Listed are 7 cadmium-doped crystals that contain nitrogen together with their substitution energy, distance to the site's neighbours and change in volume per atom. The numbers come from calculations with HSE06, run in the unnamed plane-wave code.

| crystal | crystal structure | defect | substitution energy (eV) | mean distance to neighbours (Å) | change in volume (%) |
|---|---|---|---|---|---|
| Ti2InN | P6_3/mmc | Cd-doped, cell of 32 atoms | 0.20 | 3.02 | 0.278 |
| ScN | rock salt | Cd-doped, cell of 54 atoms | 7.23 | 2.37 | 0.635 |
| NbN | WC type | Cd-doped, cell of 36 atoms | 6.02 | 2.37 | 0.926 |
| MgGa2SiN4 | I-42m | Cd-doped, cell of 40 atoms | 4.42 | 2.17 | 1.896 |
| ZnCN2 | I-42d | Cd-doped, cell of 48 atoms | 0.81 | 2.21 | 1.979 |
| WN | WC type | Cd-doped, cell of 36 atoms | 0.19 | 2.33 | 2.113 |
| Si2N2O | Cmc2_1 | Cd-doped, cell of 40 atoms | 9.61 | 2.12 | 2.755 |

The largest change in volume per atom in the table belongs to Cd-doped Si2N2O, at 2.755 %. At the other end, Cd-doped Ti2InN has the smallest change in volume per atom, at 0.278 %. Looking down the table, you will see that a smaller distance to the site's neighbours mostly comes with a larger change in volume per atom, although not in every case. The trend does not hold for Cd-doped WN compared with Cd-doped MgGa2SiN4. Although Cd-doped WN has the larger change in volume per atom, 2.113 % against 1.896 %, its distance to the site's neighbours of 2.33 Å is larger than the 2.17 Å of Cd-doped MgGa2SiN4. These are neutral defects. Any atom added or removed is taken from or given to the pure element.